# Calculated density, elastic constant C12, elastic constant C33 and Poisson's ratio of crystals of space group I4mm

The table below lists the density, elastic constant C12, elastic constant C33 and Poisson's ratio of 7 crystals of space group I4mm, all calculated with PET-OMAD-S in UPET 0.3.1.

```
crystal      density (g/cm³)  C12 (GPa)  C33 (GPa)  Poisson's ratio
ScAlGaN3                 5.2         37     365.09            0.216
SrGa3Pt                  8.1         42     123.86            0.328
AlCuRu                   8.3        175     225.83            0.360
ZrHfAlN3                 8.7        147     465.45            0.222
LaGa3Pt                  9.2         68     148.08            0.351
Pd2Pt2SiGe3             11.5         70     312.13            0.374
Hf2NbC2N                11.7        197     530.13            0.231
```

The density ranges from 5.2 g/cm³ for ScAlGaN3 up to 11.7 g/cm³ for Hf2NbC2N. The density and the elastic constant C12 tend to rise together in this table, although not without exception. Not every pair follows this. The elastic constant C12 of LaGa3Pt (68 GPa) is lower than that of AlCuRu (175 GPa), even though LaGa3Pt has a higher density, 9.2 g/cm³ against 8.3 g/cm³. Although Pd2Pt2SiGe3 and Hf2NbC2N are almost level in density (11.5 g/cm³ against 11.7 g/cm³), the elastic constant C12 of Pd2Pt2SiGe3 is 70 GPa and that of Hf2NbC2N is 197 GPa.